Calculations with SevenNet-l3i5 in SevenNet supply the volume per atom and density of 9 crystals of space group R-3m that contain sulfur, which the following table sets side by side. Unlike the other columns, the mean atomic mass needs no calculation beyond the formula itself.

```json
[
  {"crystal": "LaTaS2O2", "mean atomic mass (u)": 69.33, "volume per atom (Å³)": 17.9, "density (g/cm³)": 6.433},
  {"crystal": "GaPd3BiS2", "mean atomic mass (u)": 94.58, "volume per atom (Å³)": 19.2, "density (g/cm³)": 8.200},
  {"crystal": "Pd3Bi2S2", "mean atomic mass (u)": 114.48, "volume per atom (Å³)": 21.2, "density (g/cm³)": 8.947},
  {"crystal": "NaInS2", "mean atomic mass (u)": 50.48, "volume per atom (Å³)": 21.6, "density (g/cm³)": 3.880},
  {"crystal": "Ge2TeS3", "mean atomic mass (u)": 61.51, "volume per atom (Å³)": 22.5, "density (g/cm³)": 4.541},
  {"crystal": "SrCa4S5", "mean atomic mass (u)": 40.82, "volume per atom (Å³)": 24.2, "density (g/cm³)": 2.796},
  {"crystal": "PbSnS2", "mean atomic mass (u)": 97.51, "volume per atom (Å³)": 26.0, "density (g/cm³)": 6.225},
  {"crystal": "Sn2Se3S", "mean atomic mass (u)": 84.40, "volume per atom (Å³)": 27.5, "density (g/cm³)": 5.089},
  {"crystal": "LaCuS2", "mean atomic mass (u)": 66.64, "volume per atom (Å³)": 29.6, "density (g/cm³)": 3.737}
]
```

- Pd3Bi2S2 has the highest density in the table, 8.947 g/cm³, while SrCa4S5 has the lowest, 2.796 g/cm³.
- Crystals with a higher density mostly have a higher mean atomic mass as well.
- With a density of 6.433 g/cm³, LaTaS2O2 outranks PbSnS2 at 6.225 g/cm³. Its mean atomic mass, however, comes out lower: 69.33 u for LaTaS2O2 against 97.51 u for PbSnS2.
- The heavier atoms of PbSnS2 would by themselves raise its density, but they take up more room: 26.0 Å³ per atom against 17.9 Å³ in LaTaS2O2. Since density is mean atomic mass over volume per atom, the larger volume makes PbSnS2 the less dense of the two.